Here we compare 8 crystals of space group Pmmm that contain ruthenium by their Poisson's ratio, Young's modulus and Debye temperature. Every value comes from a MACE-MPA-0 calculation in MACE.

```
crystal,Poisson's ratio,Young's modulus (GPa),elastic Debye temperature (K)
MnRu3,0.25,379,516
CoIrRuW,0.26,466,467
BaSrZrRuO6,0.31,177,461
Ni2RuMo,0.33,264,446
NbCoIrRu,0.30,330,428
TaCoIrRu,0.29,375,418
TaRu2W,0.36,205,300
Ta3NbRu4,0.36,181,296
```

Crystals with a higher Young's modulus mostly have a lower Poisson's ratio. With a Young's modulus of 205 GPa, TaRu2W outranks BaSrZrRuO6 at 177 GPa. Its Poisson's ratio, however, comes out higher: 0.36 for TaRu2W against 0.31 for BaSrZrRuO6. The mean Young's modulus reaches 390 GPa in the 3 crystals that contain iridium and 241 GPa in the remaining crystals.